### Crystals that contain cobalt: calculated transverse speed of sound and minimum optical phonon frequency

The following table summarises transverse speed of sound and minimum optical phonon frequency for 7 crystals that contain cobalt. The values were computed in MACE 0.3.16 at the MACE-MPA-0 level.

| crystal | structure | transverse speed of sound (km/s) | min. optical phonon at Γ (cm⁻¹) |
|---|---|---|---|
| VCo2NiSi2 | P2_1/m | 3.266 | 111.9 |
| TiAlCo4 | F-43m | 3.189 | 46.8 |
| CoWSi2Ge2 | P4/mmm | 3.160 | 75.5 |
| Ta4Co7Ge6 | Im-3m | 2.978 | -31.4 |
| La2CoO4 | I4/mmm | 2.841 | 44.3 |
| ZnCo2As | Heusler | 1.875 | 150.2 |
| InCoSn2 | P-6m2 | 1.657 | 49.6 |

No clear relation between the transverse speed of sound and the minimum optical phonon frequency is found in this table. Values of the minimum optical phonon frequency range from -31.4 cm⁻¹ for Ta4Co7Ge6 to 150.2 cm⁻¹ for ZnCo2As. The phonon frequencies are tabulated with imaginary values shown as negative. Any such value implies that the structure, in this form, is not stable.